For 10 crystals that contain arsenic I calculated the band gap and effective electron mass with LDA, running the calculations in GPAW. The results are in the table that follows. Before these calculations, I relaxed the crystal structures with PBEsol. The mean atomic mass is not a result of the calculations. It follows from the formula.

| crystal | structure | band gap (eV) | electron mass (mₑ) | mean atomic mass (u) |
|---|---|---|---|---|
| RbMg4ScAs4 | P2/m | 0.35 | 0.387 | 53 |
| AlGaInAs3 | Cm | 0.40 | 0.031 | 73 |
| Ga2In2AsP3 | Amm2 | 0.48 | 0.048 | 67 |
| BaCdAsF | P4/nmm | 0.84 | 0.239 | 86 |
| Al8SbAs7 | Pm | 1.12 | 0.137 | 54 |
| Ca2AsCl | P3m1 | 1.53 | 0.307 | 48 |
| Ca6As3BrCl2 | P31m | 1.57 | 0.292 | 51 |
| LiHgAs3O6 | R3 | 2.00 | 0.842 | 48 |
| Nb4As3PO16 | P1 | 2.15 | 2.821 | 37 |
| CsCdAs3O6 | R3 | 2.42 | 0.889 | 51 |

Crystals with a higher mean atomic mass mostly have a smaller effective electron mass. Compare BaCdAsF with Ga2In2AsP3. Although BaCdAsF has the higher mean atomic mass, 86 u against 67 u, its effective electron mass of 0.239 mₑ is larger than that of Ga2In2AsP3, 0.048 mₑ. The effective electron mass ranges from 0.031 mₑ for AlGaInAs3 to 2.821 mₑ for Nb4As3PO16.